This entry records the distance to the site's neighbours and change in volume per atom of 7 point defects in crystals that contain titanium. The values came from vdW-DF3-opt2 calculations run in Quantum ESPRESSO.

| crystal | crystal structure | defect | mean distance to neighbours (Å) | change in volume (%) |
|---|---|---|---|---|
| Ti7TaC4 | R3m | W-doped, cell of 48 atoms | 2.097 | −0.712 |
| SrTiO3 | I4/mcm | Cu-doped, cell of 40 atoms | 1.957 | −0.526 |
| Ti4ZnPbN2 | P-6m2 | 25% O | 2.103 | 0.108 |
| Ti4AlN3 | P6_3/mmc | 16.7% C | 2.125 | 0.814 |
| TiO2 | I4_1/amd | Pt-doped, cell of 30 atoms | 2.000 | 0.883 |
| TiB2 | P6/mmm | Zr-doped, cell of 54 atoms | 2.422 | 1.280 |
| Sr2TiO4 | I4/mmm | Se-doped, cell of 35 atoms | 2.393 | 6.312 |

Of the crystals in the table, Zr-doped TiB2 had the largest distance to the site's neighbours (2.422 Å) and Cu-doped SrTiO3 the smallest distance to the site's neighbours (1.957 Å). A larger distance to the site's neighbours tended to go with a larger change in volume per atom in this table. Against this tendency, the change in volume per atom of Ti4ZnPbN2 with 25% O (0.108 %) was smaller than that of Pt-doped TiO2 (0.883 %), even though Ti4ZnPbN2 with 25% O had the larger distance to the site's neighbours (2.103 Å against 2.000 Å).